Calculations with PET-OMAD-S in UPET were carried out for 7 crystals of space group Pmmn, and the resulting density and maximum zone-centre phonon frequency without LO shift are collected below. Mean atomic masses were determined from the formulae and are not outputs of the calculations.

| crystal | density (g/cm³) | mean atomic mass (u) | max. phonon at Γ, no LO shift (cm⁻¹) |
|---|---|---|---|
| ScTaInAs | 8.51 | 103.9 | 291 |
| Zr3HfSi4 | 6.68 | 70.6 | 366 |
| HfNb3Si4 | 7.41 | 71.2 | 390 |
| CdSnSbI | 6.75 | 119.9 | 141 |
| Nb3CN2 | 8.23 | 53.1 | 648 |
| HfTaSi2 | 10.54 | 103.9 | 375 |
| InBi | 9.30 | 161.9 | 120 |

On the whole, the maximum zone-centre phonon frequency without LO shift is lower where the mean atomic mass is higher, although the tendency is not strict. The tendency does not hold for HfNb3Si4 compared with Zr3HfSi4. With mean atomic mass values of 71.2 u and 70.6 u, their maximum zone-centre phonon frequencies without LO shift are 390 cm⁻¹ and 366 cm⁻¹, so the maximum zone-centre phonon frequency without LO shift of HfNb3Si4 is higher. At the ends of the range of the maximum zone-centre phonon frequency without LO shift stand Nb3CN2 (648 cm⁻¹) and InBi (120 cm⁻¹).